A look at maximum shift of a host atom, defect formation energy and outward shift of the neighbours in point defects in crystals that contain rhenium

For 10 point defects in crystals that contain rhenium, the maximum shift of a host atom, defect formation energy and outward shift of the neighbours shown below come from calculations with PET-MAD-S 1.6, run in UPET.

| crystal | crystal structure | defect | max. shift of a host atom (Å) | defect formation energy (eV) | mean outward shift of neighbours (Å) |
|---|---|---|---|---|---|
| ReMoTe2S2 | Imm2 | S vacancy (next to 1 Mo and 2 Re), cell of 23 atoms | 0.10 | 3.5 | −0.01 |
| Ti5Re24 | I-43m | Ti vacancy (next to 12 Re and 4 Ti), cell of 28 atoms | 0.10 | 3.5 | −0.02 |
| Re | P6_3/mmc | Re vacancy (site 2 of 2), cell of 35 atoms | 0.03 | 3.4 | −0.02 |
| Na2Re2AsP | P4mm | P vacancy, +3% biaxial strain in the (001) plane, cell of 23 atoms | 0.47 | 3.3 | −0.33 |
| Re3MoTe4S4 | R3m | Mo-on-Te antisite (next to 3 Re), cell of 24 atoms | 0.05 | 3.3 | −0.01 |
| TiReGe | P-62m | Ge vacancy (6-fold site), cell of 26 atoms | 0.27 | 2.8 | −0.13 |
| PtRuRe2Si2 | Pmn2_1 | Pt vacancy, cell of 23 atoms | 0.30 | 2.0 | −0.23 |
| ZrRe2 | P6_3/mmc | Re vacancy (site 1 of 2), cell of 35 atoms | 0.10 | 1.9 | −0.04 |
| Ti4NbIr2Re | R-3m | Re-on-Ir antisite, cell of 32 atoms | 0.03 | 1.2 | 0.00 |
| AlRe2B2 | Cmmm | Al vacancy, cell of 24 atoms | 0.06 | 1.1 | −0.01 |

Set side by side, the defect formation energies and maximum shifts of a host atom in the table do not follow each other in any obvious way.

In these figures, the defects carry no charge, and atoms are exchanged with the pure elements.